## Computed band gap, bulk modulus and volume per atom for crystals that contain sodium

We calculated the band gap, bulk modulus and volume per atom of 15 crystals that contain sodium with WC, using SIESTA, and list them in the following table. Mean atomic masses follow directly from the formulas and are not calculation results.

```
crystal,band gap (eV),mean atomic mass (u),bulk modulus (GPa),volume per atom (Å³)
Na2ZnHgH6 (Fm-3m),0.0,31.80,53,10.92
NaH (rock salt),3.7,12.00,24,13.92
NaAlSi (P4/nmm),0.0,26.02,42,20.69
NaYS2 (R-3m),2.1,44.00,48,22.29
NaLiCu2Se2 (P4mm),0.4,52.49,42,17.58
Na4HgSb2 (R-3m),0.7,76.58,19,33.04
Na3SI (Pm-3m),2.5,45.59,20,29.50
KNa2Cl3 (Immm),5.0,31.90,22,25.31
NaSbSe2 (R-3m),0.7,75.67,39,25.85
KNa3O2 (Pn-3m),1.5,23.34,42,16.42
Na5Li3 (Im-3m),0.0,16.97,9,30.61
NaHg2Bi (Heusler),0.0,158.29,46,24.54
NaLi7 (Im-3m),0.0,8.95,12,22.39
Na2YTe2F (Cmmm),0.8,68.18,38,27.91
Na4HgAs2 (R-3m),0.5,63.20,23,27.87
```

The highest bulk modulus in the table belongs to Na2ZnHgH6 (53 GPa), the lowest bulk modulus to Na5Li3 (9 GPa). A higher bulk modulus mostly goes with a smaller volume per atom, though not in every case. NaHg2Bi runs against this trend: its bulk modulus is higher than that of NaH (46 GPa against 24 GPa), yet its volume per atom is larger (24.54 Å³ against 13.92 Å³).

Such calculations leave open whether all of these crystals can be made. Several are so far only on paper.